Table of gap between filled and empty levels and defect formation energy for selenium vacancies

Listed below are 13 selenium vacancies with their gap between filled and empty levels and defect formation energy. All values were computed with LDA using CP2K 2026.2.

\begin{tabular}{lrrrr}
\hline
crystal & crystal structure & defect & gap between filled and empty levels (eV) & defect formation energy (eV) \\
\hline
SnSe2 & P6\_3mc & Se vacancy (site 1 of 2), −3\% biaxial strain in the (0001) plane, cell of 23 atoms & 0.000 & 1.279 \\
CdHgSeS & R3m & Se vacancy, cell of 27 atoms & 0.975 & 1.450 \\
BiSbSe3 & – & Se vacancy (next to 3 Bi and 3 Sb), sheet, cell of 34 atoms & 0.579 & 1.789 \\
BiSb3Se6 & – & Se vacancy (site 4 of 6), sheet, cell of 19 atoms & 0.000 & 1.862 \\
Bi4Se3 & R-3m & Se vacancy (3-fold site), cell of 27 atoms & 0.125 & 1.879 \\
Bi3TeSe2 & P3m1 & Se vacancy (site 3 of 4), cell of 35 atoms & 0.141 & 2.058 \\
CdHgTeSe & Pmm2 & Se vacancy, cell of 31 atoms & 0.566 & 2.214 \\
Pb2SeS & R-3m & Se vacancy, cell of 27 atoms & 0.299 & 2.245 \\
Ge3TeSeS & P3m1 & Se vacancy, cell of 23 atoms & 0.349 & 2.341 \\
Al2Se3 & Cc & Se vacancy (site 3 of 3), cell of 29 atoms & 1.865 & 2.383 \\
Cd6Se5S & Cm & Se vacancy (site 5 of 5), cell of 23 atoms & 0.953 & 2.639 \\
Mo2TeSe3 & P3m1 & Se vacancy (site 3 of 3), cell of 23 atoms & 0.000 & 3.378 \\
MoTeSe & P-6m2 & Se vacancy, cell of 23 atoms & 0.000 & 3.579 \\
\hline
\end{tabular}

The data show no systematic dependence of gap between filled and empty levels on defect formation energy. Energies are for neutral defects. Atoms removed or added are exchanged with the pure elements.